The values of density of states near the Fermi level, surface energy and band gap in this table are calculated, not measured. They come from r2SCAN runs in VASP for 12 films that contain bismuth.

```
crystal           crystal structure    film  DOS within 0.2 eV of the Fermi level (states/eV per atom)  surface energy (J/m²)  band gap (eV)
CaBi2(001)                     Cmcm   9.0 Å                                                        0.5                    0.5            0.0
ThBi2(100)                   P4/nmm  11.3 Å                                                        0.5                    0.9            0.0
Hf4BiAsP2(11-20)              P-6m2   3.7 Å                                                        0.5                    1.1            0.0
CuAuSnBi(11-20)                P3m1   8.7 Å                                                        0.4                    0.6            0.0
Ti2TaBi(110)                 P4/mmm   9.8 Å                                                        0.9                    1.3            0.0
Ni3Sn2Bi2(001)                 C2/m   5.2 Å                                                        0.6                    0.2            0.0
LuBi(001)                 rock salt   9.2 Å                                                        0.1                    0.6            0.0
GaNiIrBi(010)                Pmn2_1  10.5 Å                                                        0.6                    1.5            0.0
La2BiTe(101)               I4_1/amd  11.6 Å                                                        0.4                    0.8            0.0
Ba2Bi(100)                   I4/mmm   5.2 Å                                                        1.3                    0.3            0.0
La2BiN(100)                  P4/nmm   7.2 Å                                                        0.3                    1.0            0.0
AgPtBi2(10-10)                P-3m1   3.8 Å                                                        0.3                    0.5            0.0
```

The surface energy and the density of states near the Fermi level show no clear relation in this table. Of all entries, GaNiIrBi(010) shows the highest surface energy (1.5 J/m²). The lowest surface energy belongs to Ni3Sn2Bi2(001) (0.2 J/m²).